### Calculated density and volume per atom of crystals that contain nickel

For 10 crystals that contain nickel, the density and volume per atom given here were calculated with PBEsol, using the unnamed code. Unlike the other columns, the mean atomic mass comes from the formula alone and not from the calculations.

```
crystal,structure,mean atomic mass (u),density (g/cm³),volume per atom (Å³)
Ta4NiPt,I422,162.93,16.62,16.28
MnFeNi4Pt2,I4/mmm,91.96,12.67,12.05
NiCu2Pb,Heusler,98.25,11.46,14.23
Ga2CoNi,P4/mmm,64.27,9.14,11.68
AlNi6Sb,Pmm2,62.61,8.90,11.68
CoNiCuAgSn4,P2/m,95.49,8.66,18.30
Ni2BC,P2_1/m,35.05,7.34,7.93
FeNi3B4,Amm2,34.40,7.34,7.79
TiNi2B,Heusler,44.02,7.12,10.26
ZnNi3O4,Pm-3m,38.18,7.09,8.94
```

In general, the volume per atom tends to be larger where the mean atomic mass is higher, though not in every case. For Ta4NiPt (mean atomic mass 162.93 u, volume per atom 16.28 Å³) and CoNiCuAgSn4 (mean atomic mass 95.49 u, volume per atom 18.30 Å³), the tendency fails: the higher mean atomic mass belongs to Ta4NiPt, yet its volume per atom is smaller. Averaged over the 3 crystals that contain boron, the volume per atom is 8.66 Å³, compared with 13.31 Å³ for the rest. The volume per atom is largest for CoNiCuAgSn4 and smallest for FeNi3B4, with values of 18.30 Å³ and 7.79 Å³.